Table of effective electron mass and band gap: crystals that contain zinc

Below are 7 crystals that contain zinc. Their effective electron mass and band gap come from r2SCAN calculations run in VASP 6.6.1. All structures used here come from an earlier relaxation with PBEsol.

```
crystal            electron mass (mₑ)  band gap (eV)
ZnH2SO5 (P-1)                   0.479            5.2
ZnSnBi2O6 (R3)                  0.975            3.5
HfZn4SnO8 (F-43m)               0.250            1.6
ZnCdSn2O4 (Pmm2)                0.432            1.4
MgZn4O5 (P3m1)                  0.257            1.4
Sr3CaZn2N4 (Amm2)               0.381            1.1
ZnPb4Te3S2 (C2/m)               0.198            0.3
```

As a tendency, the crystals with the larger band gaps are also those with the larger effective electron masses, with some exceptions. Compare HfZn4SnO8 and Sr3CaZn2N4: the band gap is 1.6 eV for HfZn4SnO8 and 1.1 eV for Sr3CaZn2N4, while the effective electron mass is 0.250 mₑ and 0.381 mₑ. So here the larger band gap goes with the smaller effective electron mass.